**Films with (0001) faces that contain copper: work function, surface energy and density of states near the Fermi level**

For each of 8 films with (0001) faces that contain copper, the table gives work function, surface energy and density of states near the Fermi level. The values come from calculations with PBEsol, carried out in Quantum ESPRESSO 7.5.

```
crystal        crystal structure    film  work function (eV)  surface energy (J/m²)  DOS within 0.2 eV of the Fermi level (states/eV per atom)
CuS(0001)               P6_3/mmc  21.6 Å                 3.8                  0.713                                                       0.25
Al3Cu2(0001)               P-3m1  20.0 Å                 4.3                  1.330                                                       0.30
HfCu2P2(0001)              P-3m1  18.2 Å                 4.5                  0.764                                                       0.15
ZrCu2P2(0001)              P-3m1  18.3 Å                 4.6                  0.802                                                       0.17
Cu3Sn(0001)             P6_3/mmc   6.4 Å                 4.6                  1.164                                                       0.39
InCu3O2(0001)               R-3m   9.8 Å                 4.6                  0.171                                                       0.06
Cu(0001)                     hcp   8.2 Å                 4.9                  1.642                                                       0.37
CuAu2(0001)                P-3m1  13.3 Å                 5.0                  0.836                                                       0.29
```

Crystals with a higher density of states near the Fermi level tend to have a higher surface energy. Against the trend, CuS(0001), although its density of states near the Fermi level (0.25 states/eV per atom) is higher than that of HfCu2P2(0001) (0.15 states/eV per atom), has a surface energy of 0.713 J/m², which is lower than the 0.764 J/m² of HfCu2P2(0001).